## Computed values for crystals that contain oxygen: mean nearest-neighbour distance and refractive index at 193 nm

We look at 17 crystals that contain oxygen in this table. The columns hold the mean nearest-neighbour distance and refractive index at 193 nm. Every value was calculated with VASP using r2SCAN.

\begin{tabular}{lrrr}
\hline
crystal & structure & mean nearest-neighbour distance (Å) & refractive index at 193 nm \\
\hline
Li3BiO4 & I-43m & 1.999 & 2.631 \\
La2AlGaO6 & R-3 & 2.021 & 2.544 \\
La2AlInO6 & R-3 & 2.033 & 2.481 \\
LaAlO3 & R-3c & 2.025 & 2.357 \\
Ba2HfNbO6 & P4/mmm & 2.229 & 2.272 \\
BaHfP2O8 & P-3m1 & 1.685 & 2.167 \\
TaRuPb2O6 & P4/mmm & 2.128 & 2.122 \\
Sr2SiGeO6 & P4/mmm & 1.995 & 2.114 \\
GaInCuO4 & R3m & 1.965 & 1.930 \\
Ba2TaBiO6 & C2/m & 2.173 & 1.896 \\
BaTiO3 & P4mm & 2.097 & 1.893 \\
Ba2TaBiO6 & R-3 & 2.179 & 1.876 \\
Mg5CdO6 & P-6m2 & 2.056 & 1.872 \\
Li2TaBiO6 & R3 & 1.976 & 1.824 \\
SrW2O6 & P-31m & 2.038 & 1.637 \\
GeSnO4 & I-4 & 1.783 & 1.346 \\
Cu2PdPtO4 & P2/m & 1.957 & 1.052 \\
\hline
\end{tabular}

In this set, Li3BiO4 has the highest refractive index at 193 nm: 2.631. Cu2PdPtO4 lies at the other end, with 1.052. In this table, knowing the refractive index at 193 nm of a crystal tells you little about its mean nearest-neighbour distance. The two are not clearly linked. Compare two groups. Group one: the 3 crystals that contain aluminium, with a mean refractive index at 193 nm of 2.461. Group two: the rest, with 1.902.